The data set covers 18 films that contain indium. Their surface energy and band gap are computed values, from PBE calculations run in GPAW.

| crystal | crystal structure | film | surface energy (J/m²) | band gap (eV) |
|---|---|---|---|---|
| LaIn3(111) | Cu3Au type | 8.3 Å | 0.716 | 0.000 |
| InMo3Te3(0001) | P6_3/m | 4.6 Å | 0.748 | 0.000 |
| GaInSb2(010) | Cm | 8.7 Å | 0.304 | 0.000 |
| Al3In(110) | Pmmm | 9.6 Å | 0.496 | 0.000 |
| In2Pt(111) | antifluorite | 11.2 Å | 0.728 | 0.000 |
| GaInBi2(11-20) | R-3m | 6.4 Å | 0.325 | 0.000 |
| InNi2Sb(100) | Pmn2_1 | 5.7 Å | 1.080 | 0.000 |
| InSe(110) | rock salt | 8.4 Å | 0.211 | 0.000 |
| In8CuAu(010) | C222 | 17.9 Å | 0.363 | 0.000 |
| SrIn2Pt(001) | Cmcm | 4.0 Å | 0.822 | 0.000 |
| KIn2AgSe2(11-20) | P-3m1 | 8.1 Å | 0.149 | 0.564 |
| InAlN2(010) | Pmc2_1 | 17.4 Å | 1.536 | 0.875 |
| In3SbAsP(100) | Imm2 | 4.4 Å | 0.352 | 0.963 |
| GaIn2As2P(100) | Imm2 | 8.4 Å | 0.517 | 1.080 |
| InCuSe2(110) | I-42d | 4.1 Å | 0.264 | 1.181 |
| AlInS3(11-20) | R3c | 12.7 Å | 0.405 | 1.460 |
| GaInAs2(010) | Cm | 4.2 Å | 0.384 | 1.502 |
| ScInO3(0001) | R-3 | 9.7 Å | 1.048 | 2.789 |

Sorting by surface energy does not bring the values of band gap into any recognisable order.